Here we collect the minimum optical phonon frequency, bulk modulus and elastic constant C13 of 20 crystals of three elements. The values come from calculations with EAM, run in LAMMPS.

| crystal | structure | min. optical phonon at Γ (cm⁻¹) | bulk modulus (GPa) | C13 (GPa) |
|---|---|---|---|---|
| TaPtMo2 | P4_2/mmc | 87 | 243.76 | 161.9 |
| Co3PdPt2 | P3m1 | 50 | 210.93 | 149.2 |
| FeNiPt2 | P3m1 | 61 | 197.83 | 141.8 |
| Fe3Ni2Pt | P3m1 | 113 | 192.20 | 111.3 |
| Ni2PdPt | R-3m | 59 | 177.76 | 122.3 |
| Fe6CoPd5 | P4/mmm | 82 | 168.23 | 154.5 |
| Fe3Co2Ni | P-3m1 | 136 | 167.54 | 86.9 |
| FeNi3Pt | I4mm | 96 | 163.65 | 161.4 |
| FeNi2Pt | R-3m | 65 | 162.13 | 102.7 |
| Co3NiCu4 | P4/mmm | 74 | 146.73 | 121.1 |
| Co2NiCu2 | R3m | 72 | 146.25 | 79.5 |
| Fe6AuPt | P4/mmm | 84 | 145.09 | 135.6 |
| Cu7Ag2Pt3 | P-4m2 | 61 | 135.49 | 123.1 |
| Fe8CoNi3 | P-3m1 | 28 | 134.91 | 67.1 |
| CoCuAg2 | P4/mmm | 92 | 134.89 | 120.3 |
| CoCu2Ag2 | R3m | 48 | 126.55 | 89.0 |
| CoCu6Ag | P4/mmm | 84 | 115.46 | 105.4 |
| Al2Cu2Ag | R3m | 53 | 113.20 | 79.4 |
| NiCu2Ag | P4mm | 91 | 112.88 | 111.9 |
| Al2CuAg | R3m | 71 | 109.87 | 78.5 |

Fe3Co2Ni has the highest minimum optical phonon frequency in the table, 136 cm⁻¹. Fe8CoNi3 has the lowest, 28 cm⁻¹. The minimum optical phonon frequency and the elastic constant C13 appear unrelated in this table.